## Computed density of states near the Fermi level, work function, mean nearest-neighbour distance and surface energy for a set of films that contain tungsten

Using the unnamed code with PBEsol, we calculated the density of states near the Fermi level, work function, mean nearest-neighbour distance and surface energy of 10 films that contain tungsten. The table summarizes the values.

\begin{tabular}{lrrrrrr}
\hline
crystal & crystal structure & film & DOS within 0.2 eV of the Fermi level (states/eV per atom) & work function (eV) & mean nearest-neighbour distance (Å) & surface energy (J/m²) \\
\hline
WB3(10-10) & R-3m & 7.5 Å & 0.307 & 5.52 & 1.815 & 3.88 \\
Nb2VWO8(010) & Cmm2 & 3.4 Å & 0.364 & 4.96 & 1.936 & 1.11 \\
ThWB4(010) & Cmmm & 4.8 Å & 0.871 & 3.26 & 2.036 & 2.73 \\
WP2(010) & C2/m & 6.3 Å & 0.580 & 4.85 & 2.370 & 2.08 \\
W3Si4Ge2(100) & C2/m & 6.0 Å & 0.406 & 5.00 & 2.425 & 2.66 \\
WMo2(010) & C2/m & 4.4 Å & 1.054 & 4.54 & 2.550 & 3.17 \\
WSi2(001) & I4/mmm & 15.6 Å & 0.362 & 4.55 & 2.565 & 2.83 \\
WGe2(100) & I4/mmm & 8.3 Å & 0.515 & 4.79 & 2.627 & 2.17 \\
W2Mo(10-10) & CdI2 type & 15.4 Å & 0.594 & 4.40 & 2.635 & 3.68 \\
VW3(010) & Cmmm & 11.1 Å & 0.768 & 4.88 & 2.638 & 3.49 \\
\hline
\end{tabular}

In most cases, a larger work function goes together with a lower density of states near the Fermi level. Comparing VW3(010) with WSi2(001) shows an exception. The work function of VW3(010) is larger (4.88 eV against 4.55 eV), while its density of states near the Fermi level is higher (0.768 states/eV per atom against 0.362 states/eV per atom). At the upper end of the work function values is WB3(10-10), with 5.52 eV. At the lower end is ThWB4(010), with 3.26 eV. Nb2VWO8(010) and VW3(010) have nearly the same work function (4.96 eV and 4.88 eV), yet their values of density of states near the Fermi level differ clearly: 0.364 states/eV per atom and 0.768 states/eV per atom.